## Crystals with the wurtzite structure: computed elastic constant C12 and lattice parameter c

Using VASP with PBE, the elastic constant C12 and lattice parameter c were calculated for 17 crystals with the wurtzite structure, and the table below gives the values.

```
crystal	C12 (GPa)	c (Å)
InP	42	6.9020
MgTe	28	7.4988
AlSb	33	7.2322
BSb	46	6.1322
WC	181	6.0112
MnSe	44	6.8063
CuBr	36	6.6479
GaP	46	6.3948
BeS	53	5.6681
BP	57	5.3029
CdSe	37	7.1604
MgSe	37	6.8622
GaAs	38	6.6745
HgTe	28	7.7177
PbSe	48	6.2630
GaSb	29	7.2196
SiSn	33	7.0478
```

Replacing one element by the next one down its group, as in BSb 46 GPa, AlSb 33 GPa, GaSb 29 GPa, lowers the elastic constant C12 at each step. A tendency can be seen for the lattice parameter c to be smaller in crystals whose elastic constant C12 is higher. Compared with CuBr, InP has the higher elastic constant C12 (42 GPa against 36 GPa). Even so, its lattice parameter c is larger: 6.9020 Å against 6.6479 Å.